# Crystals of space group P6_3mc: minimum optical phonon frequency and lattice parameter a

For 6 crystals of space group P6_3mc, minimum optical phonon frequency and lattice parameter a were computed at the PBE level using GPAW and are summarized in the table.

```
crystal	min. optical phonon at Γ (cm⁻¹)	a (Å)
ZnHgSe2	22	4.2210
SiGe3	51	4.0131
MgS	63	4.0370
MoSiC2	71	3.1158
NbGaC2	72	3.4340
VSiC2	103	3.1158
```

Crystals with a higher minimum optical phonon frequency tend to have a smaller lattice parameter a. MgS deviates from this trend: its minimum optical phonon frequency (63 cm⁻¹) exceeds that of SiGe3 (51 cm⁻¹), yet its lattice parameter a (4.0370 Å) is larger than that of SiGe3 (4.0131 Å). Among the listed crystals, minimum optical phonon frequency is highest for VSiC2 (103 cm⁻¹) and lowest for ZnHgSe2 (22 cm⁻¹).